Here we turn to 10 crystals that contain sulfur. Their band gaps, as calculated with HSE06 in VASP 6.6.1, are listed in the table that follows. All crystal structures had first been relaxed with r2SCAN, and the calculations were then carried out on those structures. The mean atomic mass listed in the table follows from the formula of each crystal and does not depend on the calculations.

| crystal | structure | mean atomic mass (u) | band gap (eV) |
|---|---|---|---|
| ZrP2S6 | Fdd2 | 38.4 | 3.05 |
| Mg4CdSe2S3 | R3m | 46.4 | 3.27 |
| Cu2HgSiS4 | I-42m | 60.5 | 1.58 |
| BaZrS3 | cubic perovskite | 64.9 | 1.19 |
| Ga2Se2S | Imm2 | 65.9 | 2.43 |
| Cu2HgGeS4 | I-42m | 66.1 | 1.13 |
| HfSnS4 | P-4m2 | 70.9 | 2.00 |
| Zn2CdHg3S6 | P3m1 | 86.4 | 1.23 |
| TlCuSeS | P-4 | 94.7 | 0.00 |
| Cd2TeS | R3m | 96.1 | 0.89 |

On the whole, crystals with a higher mean atomic mass tend to have a smaller band gap, although the trend is not without exceptions. HfSnS4 is one case that doesn't fit. Its mean atomic mass of 70.9 u is higher than the 64.9 u of BaZrS3. Its band gap of 2.00 eV is larger than the 1.19 eV of BaZrS3. We see the same kind of departure in Ga2Se2S and Cu2HgSiS4. Of the two, Ga2Se2S has the higher mean atomic mass, with 65.9 u against 60.5 u for Cu2HgSiS4, and yet the band gap of Ga2Se2S, 2.43 eV, is larger than that of Cu2HgSiS4, 1.58 eV. Among the crystals, 3 contain copper. Their band gap averages 0.90 eV, and that of the others averages 2.01 eV. Of the crystals in the table, Mg4CdSe2S3 has the largest band gap, 3.27 eV, and TlCuSeS the smallest, 0.00 eV. We should keep in mind that such calculations say nothing about whether every one of these crystals can be made. Some of them are known only on paper.